Films with (010) faces: ionisation energy, electron affinity and band gap

The table below lists the ionisation energy, electron affinity and band gap of 14 films with (010) faces, calculated with r2SCAN in VASP 6.6.1. All structures used here had first been relaxed with PBEsol.

| crystal | crystal structure | film | ionisation energy (eV) | electron affinity (eV) | band gap (eV) |
|---|---|---|---|---|---|
| BaCSNCl(010) | P2_1/m | 9.1 Å | 5.909 | 1.48 | 4.429 |
| ZrHfO4(010) | – | 10 Å, O at the surface | 7.380 | 3.49 | 3.891 |
| AlH3(010) | Pnnm | 3.7 Å | 6.518 | 2.69 | 3.826 |
| TiO2(010) | Pnma | 7.5 Å | 8.085 | 4.36 | 3.729 |
| Al2O3(010) | Pbcn | 9.6 Å | 6.661 | 3.49 | 3.171 |
| Ta2O5(010) | Cmmm | 6.5 Å | 5.875 | 3.49 | 2.381 |
| Ga2AsP(010) | Cm | 11.7 Å | 5.425 | 3.88 | 1.541 |
| SnS(010) | Pnma | 4.0 Å | 5.337 | 3.87 | 1.465 |
| Ca2ZrSnS6(010) | P2_1/c | 14.0 Å | 6.333 | 5.18 | 1.158 |
| NbNO(010) | P2_1/c | 7.5 Å | 3.136 | 2.03 | 1.104 |
| ZrS2(010) | P2_1/c | 12.7 Å | 4.253 | 3.21 | 1.047 |
| Si2Ge2Br(010) | – | 13 Å, H-capped, Br at the surface | 5.427 | 4.91 | 0.517 |
| Au2S3(010) | Fdd2 | 10.6 Å | 5.365 | 4.91 | 0.454 |
| LaSi(010) | Pnma | 4.0 Å | 2.642 | 2.23 | 0.411 |

Where the ionisation energy is higher, the band gap is mostly larger as well. Not every pair follows the pattern. For TiO2(010) and BaCSNCl(010), the ionisation energies are 8.085 eV and 5.909 eV, so TiO2(010) has the higher ionisation energy, yet the band gaps are 3.729 eV and 4.429 eV, and the band gap of TiO2(010) is the smaller one. Si2Ge2Br(010) and SnS(010) form a further exception. The ionisation energy of Si2Ge2Br(010) is higher (5.427 eV versus 5.337 eV), while its band gap (0.517 eV) is smaller than that of SnS(010) (1.465 eV). Among these crystals, TiO2(010) has the highest ionisation energy, at 8.085 eV, and LaSi(010) the lowest, at 2.642 eV. BaCSNCl(010) and Ta2O5(010) have nearly the same ionisation energy, 5.909 eV and 5.875 eV, but clearly different band gaps, 4.429 eV and 2.381 eV.